For 9 crystals that contain nickel, the table shows Young's modulus and elastic constant C44. These are results of PET-OMat-S calculations run in UPET. Mean atomic mass is not a calculated result. It follows from the formula.

| crystal | structure | Young's modulus (GPa) | C44 (GPa) | mean atomic mass (u) |
|---|---|---|---|---|
| Co10NiIr | P3m1 | 250.4 | 82.9 | 70 |
| Al8Co3Ni4Rh | P4/mmm | 184.7 | 121.9 | 46 |
| BaCoNiAs2 | I-4m2 | 72.1 | 35.2 | 81 |
| ZnNi4Pb | P-6m2 | 77.3 | 12.5 | 85 |
| Co2Ni3Cu2 | R3m | 210.8 | 65.1 | 60 |
| Ni2Cu2Ru | I4/mmm | 176.5 | 99.4 | 69 |
| AlNiCu2 | P4/mmm | 162.0 | 91.1 | 53 |
| Mn9Ni2Pt | P4/mmm | 235.8 | 130.0 | 67 |
| LiInCdNi | F-43m | 93.9 | 57.0 | 73 |

Of the crystals listed, Mn9Ni2Pt has the highest elastic constant C44 (130.0 GPa). The lowest belongs to ZnNi4Pb (12.5 GPa). On the whole, the elastic constant C44 is lower where the mean atomic mass is higher. Ni2Cu2Ru and Co2Ni3Cu2 are an exception. The mean atomic mass of Ni2Cu2Ru, 69 u, exceeds that of Co2Ni3Cu2, 60 u, yet the elastic constant C44 of Ni2Cu2Ru is higher: 99.4 GPa against 65.1 GPa.